For 6 crystals of space group Cmcm we tabulate the width of the top valence band and shortest interatomic distance. These are computed results, obtained with PBEsol using the unnamed plane-wave code.

```
crystal  top valence band width (eV)  shortest distance (Å)
BaPdS2                          0.97                  2.349
Rb2PdP2                         0.61                  2.174
Ga2O3                           0.88                  1.946
TiAl2O5                         0.65                  1.831
Ag2S                            1.48                  2.392
Si                              1.97                  2.335
```

The width of the top valence band and the shortest interatomic distance tend to rise together: a larger width of the top valence band mostly goes with a larger shortest interatomic distance. Compare Ga2O3 with Rb2PdP2. The width of the top valence band is 0.88 eV for Ga2O3 and 0.61 eV for Rb2PdP2, so Ga2O3 has the larger width of the top valence band, but its shortest interatomic distance is smaller: 1.946 Å against 2.174 Å. The width of the top valence band ranges from 0.61 eV for Rb2PdP2 up to 1.97 eV for Si.